# Table of maximum zone-centre phonon frequency without LO shift, minimum optical phonon frequency and formation energy for crystals that contain oxygen

For 10 crystals that contain oxygen, I ran MACE-MPA-0 calculations in MACE and collected the maximum zone-centre phonon frequency without LO shift, minimum optical phonon frequency and formation energy in the table below. The calculations do not produce the mean atomic mass. It is taken from the formula.

| crystal | structure | max. phonon at Γ, no LO shift (cm⁻¹) | mean atomic mass (u) | min. optical phonon at Γ (cm⁻¹) | formation energy (eV/atom) |
|---|---|---|---|---|---|
| InBiO2 | P4mm | 374 | 88.95 | 72.2 | -1.179 |
| LaAgO2 | R-3m | 510 | 69.69 | 90.2 | -2.361 |
| SiGePb2O8 | Cmm2 | 697 | 53.59 | 78.3 | -1.529 |
| K2NbBiO6 | Fm-3m | 746 | 47.61 | 86.1 | -1.918 |
| ZrSO | P-4m2 | 439 | 46.43 | 64.8 | -2.099 |
| BaLaTiAlO6 | F-43m | 736 | 44.71 | -121.8 | -3.283 |
| ZrNbO4 | C2/m | 598 | 41.35 | -89.9 | -3.014 |
| CaTiSeO2 | P3m1 | 546 | 39.78 | 144.2 | -2.517 |
| NbGe3O8 | P-4m2 | 678 | 36.57 | -55.7 | -1.819 |
| RbLi6BiO6 | R-3m | 563 | 30.86 | 80.1 | -1.794 |

Of all entries, CaTiSeO2 has the highest minimum optical phonon frequency (144.2 cm⁻¹), while the minimum optical phonon frequency of BaLaTiAlO6 is lowest (-121.8 cm⁻¹). Sorting by maximum zone-centre phonon frequency without LO shift does not put the minimum optical phonon frequency in any recognizable order. In the phonon table, a negative frequency stands for an imaginary one. Any imaginary mode means the structure is not stable in this form.